Calculations with PET-OMAD-S in UPET 0.3.1 give the formation energy and density of 8 crystals of two elements. The table collects the results.

| crystal | formation energy (eV/atom) | density (g/cm³) |
|---|---|---|
| Ta5N6 (P6_3/mcm) | -1.35 | 13.736 |
| SiS2 (rutile) | -0.43 | 2.973 |
| VRe (CsCl type) | -0.36 | 14.525 |
| InAs (zinc blende) | -0.20 | 5.572 |
| GaAu3 (Cu3Au type) | -0.06 | 16.420 |
| Si5Sn3 (Pmm2) | 0.13 | 4.146 |
| Si9Pb (C2) | 0.28 | 4.601 |
| Ge5C7 (P3m1) | 0.73 | 5.499 |

Of all entries, GaAu3 has the highest density (16.420 g/cm³). At the other end stands SiS2, with 2.973 g/cm³. The table gives no sign of a clear link between the density and the formation energy.